Listed below are 14 crystals of space group Cm with their minimum direct gaps, as computed with PBEsol in GPAW 26.7.0. These calculations used structures relaxed in advance with r2SCAN. Values of the mean atomic mass were not calculated but follow from the composition stated in the formula.

| crystal | mean atomic mass (u) | minimum direct gap (eV) |
|---|---|---|
| Zn2Al3GaO8 | 29 | 2.252 |
| MgCu2SiSe3S | 56 | 0.866 |
| BaMgCl2F2 | 45 | 5.034 |
| ZnHgSnTe3 | 128 | 1.025 |
| Pb2TeS | 144 | 0.822 |
| CaMg2CdSe4 | 65 | 1.838 |
| AlGaIn2N4 | 48 | 0.720 |
| Sc2SiSnO7 | 32 | 4.059 |
| AlGaIn2P4 | 56 | 1.159 |
| ScAl3N4 | 23 | 3.652 |
| LaNb2AlO8 | 40 | 3.095 |
| MgAu2SiSe3S | 89 | 0.512 |
| Al5As4P | 47 | 1.837 |
| Ga6As5P | 69 | 0.667 |

Where the mean atomic mass is higher, the minimum direct gap is mostly smaller. Although BaMgCl2F2 has a higher mean atomic mass than Zn2Al3GaO8 (45 u and 29 u), its minimum direct gap of 5.034 eV is larger than the 2.252 eV of Zn2Al3GaO8. BaMgCl2F2 has the largest minimum direct gap in the table, 5.034 eV. The smallest value, 0.512 eV, belongs to MgAu2SiSe3S.